This table lists change in volume per atom, density of states near the Fermi level and distance to the site's neighbours for 10 point defects in crystals that contain tantalum. All values were calculated with PBE in VASP.

```
crystal      crystal structure                                             defect  change in volume (%)  DOS within 0.4 eV of the Fermi level (states/eV per atom)  mean distance to neighbours (Å)
TaW                       Cmmm                                           12.5% Mo                −0.180                                                      0.726                             2.80
TaW2Mo2N5                P-6m2                                              20% C                 0.231                                                      0.438                             2.19
TaMoN2                   P-3m1                                            5.56% C                 0.287                                                      0.374                             2.21
TiTaMo6                 P4/mmm                         Mg-doped, cell of 32 atoms                 0.294                                                      0.719                             2.78
Ta3Nb3Ru2C4              P-3m1                                           16.7% Ge                 0.480                                                      0.517                             2.98
Ta3Al5                    Pmmm  8.33% Zr, +1.2% biaxial strain in the (010) plane                 0.614                                                      0.477                             2.91
ZrTa2C3                  P-3m1                                            8.33% B                 0.674                                                      0.287                             2.27
Ta2W3N5                  P-6m2                                              20% C                 1.181                                                      0.400                             2.22
TiTaAl6                 P4/mmm                         Pb-doped, cell of 32 atoms                 2.315                                                      0.306                             2.93
TaWN2                    P-6m2                                              25% O                15.405                                                      0.311                             2.46
```

The density of states near the Fermi level ranges from 0.287 states/eV per atom for ZrTa2C3 with 8.33% B to 0.726 states/eV per atom for TaW with 12.5% Mo. Where the density of states near the Fermi level is higher, the change in volume per atom is usually smaller. Ta3Al5 with 8.33% Zr and TaMoN2 with 5.56% C run against this tendency. The density of states near the Fermi level of Ta3Al5 with 8.33% Zr is higher, at 0.477 states/eV per atom against 0.374 states/eV per atom. Yet its change in volume per atom is larger, at 0.614 % against 0.287 %. Pb-doped TiTaAl6 and TaWN2 with 25% O share almost the same density of states near the Fermi level: 0.306 states/eV per atom against 0.311 states/eV per atom. Their change in volume per atom differs clearly: 2.315 % against 15.405 %.